The density, formation energy and volume per atom shown here for 7 crystals that contain nitrogen come from PBE calculations run in VASP.

```json
[
  {"crystal": "Al2Ga4As3P2N", "structure": "C2", "density (g/cm³)": 4.361, "formation energy (eV/atom)": -0.3912, "volume per atom (Å³)": 20.10},
  {"crystal": "Ga6AsP4N", "structure": "P1", "density (g/cm³)": 4.477, "formation energy (eV/atom)": -0.3246, "volume per atom (Å³)": 19.51},
  {"crystal": "Li6Br3N", "structure": "C2/m", "density (g/cm³)": 2.585, "formation energy (eV/atom)": -1.1374, "volume per atom (Å³)": 18.97},
  {"crystal": "Ga5SbAsPN2", "structure": "Cm", "density (g/cm³)": 5.397, "formation energy (eV/atom)": -0.1283, "volume per atom (Å³)": 18.59},
  {"crystal": "ZrN", "structure": "rock salt", "density (g/cm³)": 7.202, "formation energy (eV/atom)": -1.7610, "volume per atom (Å³)": 12.13},
  {"crystal": "YSc2AlN4", "structure": "R3m", "density (g/cm³)": 4.705, "formation energy (eV/atom)": -1.5747, "volume per atom (Å³)": 11.55},
  {"crystal": "AlB5P2N4", "structure": "Cm", "density (g/cm³)": 2.542, "formation energy (eV/atom)": -0.4992, "volume per atom (Å³)": 10.83}
]
```

The density ranges from 2.542 g/cm³ for AlB5P2N4 up to 7.202 g/cm³ for ZrN. The density doesn't follow the formation energy in any obvious pattern across this table.